### Arsenic-doped crystals: change in volume per atom and substitution energy

We calculate the change in volume per atom and substitution energy of 15 arsenic-doped crystals with SevenNet-0+D3(BJ), running SevenNet 0.13.0, and collect the results in this table.

```
crystal,crystal structure,defect,change in volume (%),substitution energy (eV)
Mg6ZnCdO8,P4/mmm,"As-doped, cell of 32 atoms",10.959,7.2
Y2O3,P-3m1,"As-doped, +1% biaxial strain in the (0001) plane, cell of 30 atoms",4.651,6.0
HfO2,CdI2 type,"As-doped, cell of 27 atoms",6.537,5.8
HfNb3O6,R-3,"As-doped, cell of 40 atoms",2.304,5.8
ZrHf2Se3S3,P3m1,"As-doped, cell of 36 atoms",1.129,2.3
Cd2SeS,Pm,"As-doped, cell of 32 atoms",0.178,1.6
SnS2,P6_3mc,"As-doped, cell of 24 atoms",-0.497,1.2
Sb4Se3S3,Pm,"As-doped, cell of 40 atoms",0.659,1.1
Bi3Sb3Te5Se4,P1,"As-doped, cell of 30 atoms",-0.130,0.9
W3MoSe3S5,P3m1,"As-doped, cell of 36 atoms",0.359,0.9
MoTeSe,P-6m2,"As-doped, cell of 24 atoms",0.193,0.8
GaInTeSe,P3m1,"As-doped, cell of 32 atoms",-1.124,0.6
SbTe,P-3m1,"As-doped, cell of 48 atoms",-0.688,0.3
Al4GaP5,R3m,"As-doped, cell of 30 atoms",0.814,0.3
IrS2,Pnma,"As-doped, cell of 48 atoms",0.158,0.2
```

The substitution energy ranges from 0.2 eV for As-doped IrS2 to 7.2 eV for As-doped Mg6ZnCdO8. A higher substitution energy generally goes with a larger change in volume per atom in this table.

As-doped SnS2 and As-doped Al4GaP5 run against this tendency: As-doped SnS2 has the higher substitution energy (1.2 eV against 0.3 eV), yet its change in volume per atom is smaller (-0.497 % against 0.814 %). Averaged over the 4 crystals that contain oxygen, the substitution energy comes to 6.2 eV. The other crystals give a mean of 0.9 eV. Neutral defects only: the energies count atoms as exchanged with the pure elements.